### Table of effective electron mass and band gap for crystals that contain phosphorus

This table gives 10 crystals that contain phosphorus with their effective electron mass and band gap, calculated in VASP with PBE+D3(BJ).

| crystal | electron mass (mₑ) | band gap (eV) |
|---|---|---|
| Al4Ga2Sb3P3 (Pm) | 0.2 | 0.4 |
| In2PBr (R3m) | 0.2 | 1.2 |
| Al6PN5 (P-6m2) | 0.2 | 1.2 |
| ZnCdAsPS6 (P1) | 0.3 | 1.7 |
| Ga2PBr (R3m) | 0.4 | 1.2 |
| AlB3PN3 (Cm) | 0.6 | 1.2 |
| P4S3O3 (C2) | 0.6 | 2.1 |
| LiInP2O6 (C2) | 0.7 | 1.9 |
| ZrPCl (P3m1) | 1.1 | 1.7 |
| SbPN2Cl4 (Cm) | 1.3 | 2.4 |

Crystals with a larger band gap mostly have a larger effective electron mass, with some exceptions. One exception: the band gap of ZnCdAsPS6 is larger than that of AlB3PN3, 1.7 eV against 1.2 eV, yet its effective electron mass, 0.3 mₑ, is smaller than 0.6 mₑ. P4S3O3 and ZrPCl give another counterexample. The band gap of P4S3O3, 2.1 eV, is larger than the 1.7 eV of ZrPCl, while the effective electron mass of P4S3O3, 0.6 mₑ, is smaller than the 1.1 mₑ of ZrPCl.

Measured band gaps are usually larger than those from PBE+D3(BJ).